# Elastic constant C33, longitudinal speed of sound and Debye temperature of crystals of space group R-3: calculated values

Using MACE with MACE-MPA-0, I calculated the elastic constant C33, longitudinal speed of sound and Debye temperature of 8 crystals of space group R-3, and these are the values.

<table>
<tr><th>crystal</th><th>C33 (GPa)</th><th>longitudinal speed of sound (km/s)</th><th>elastic Debye temperature (K)</th></tr>
<tr><td>Y2TeO6</td><td>81</td><td>3.9</td><td>336.2</td></tr>
<tr><td>SnPbB2O6</td><td>116</td><td>5.4</td><td>403.2</td></tr>
<tr><td>AlRuBi2O6</td><td>158</td><td>4.5</td><td>335.1</td></tr>
<tr><td>Ca2LaRuO6</td><td>164</td><td>6.2</td><td>438.5</td></tr>
<tr><td>CaY2CrO6</td><td>172</td><td>5.8</td><td>398.6</td></tr>
<tr><td>Li2NbSbO6</td><td>234</td><td>7.2</td><td>640.2</td></tr>
<tr><td>Na2TaAsO6</td><td>278</td><td>6.1</td><td>456.3</td></tr>
<tr><td>Al6WO12</td><td>331</td><td>8.4</td><td>721.3</td></tr>
</table>

- The elastic constant C33 ranges from 81 GPa for Y2TeO6 to 331 GPa for Al6WO12.
- Most crystals with a higher elastic constant C33 also have a higher longitudinal speed of sound.
- Compared with SnPbB2O6, AlRuBi2O6 has a higher elastic constant C33 (158 GPa against 116 GPa) and still a longitudinal speed of sound that is lower (4.5 km/s against 5.4 km/s).